# Crystals of three elements: volume per atom, shear modulus and bulk modulus

The 9 crystals of three elements in the table are listed with their volume per atom, shear modulus and bulk modulus. These were obtained from calculations with MACE-MPA-0 in MACE.

<table>
<tr><th>crystal</th><th>structure</th><th>volume per atom (Å³)</th><th>shear modulus (GPa)</th><th>bulk modulus (GPa)</th></tr>
<tr><td>MnPbTe2</td><td>C2/m</td><td>29.8</td><td>19</td><td>44.71</td></tr>
<tr><td>Al2In3P5</td><td>Imm2</td><td>24.1</td><td>37</td><td>83.06</td></tr>
<tr><td>NbAg3O4</td><td>C2/c</td><td>16.7</td><td>10</td><td>36.33</td></tr>
<tr><td>Ti2CuW2</td><td>Cm</td><td>15.4</td><td>61</td><td>148.41</td></tr>
<tr><td>TiPdSi</td><td>P-62m</td><td>14.9</td><td>69</td><td>151.30</td></tr>
<tr><td>Mn2Co3Pd3</td><td>P-4m2</td><td>13.5</td><td>66</td><td>157.41</td></tr>
<tr><td>NiCu2Ag</td><td>P4mm</td><td>13.3</td><td>45</td><td>124.89</td></tr>
<tr><td>V6RuGe</td><td>Pm-3</td><td>13.2</td><td>85</td><td>194.43</td></tr>
<tr><td>MgGa2O4</td><td>Imma</td><td>10.5</td><td>85</td><td>167.45</td></tr>
</table>

In most cases, a crystal whose volume per atom is larger has a lower bulk modulus. An exception: TiPdSi, with a larger volume per atom than NiCu2Ag (14.9 Å³ against 13.3 Å³), has a bulk modulus of 151.30 GPa, which is higher than the 124.89 GPa of NiCu2Ag.

NiCu2Ag and V6RuGe have nearly the same volume per atom (13.3 Å³ and 13.2 Å³) but clearly different values of bulk modulus (124.89 GPa and 194.43 GPa). Highest value of volume per atom: MnPbTe2, 29.8 Å³. Lowest value: MgGa2O4, 10.5 Å³.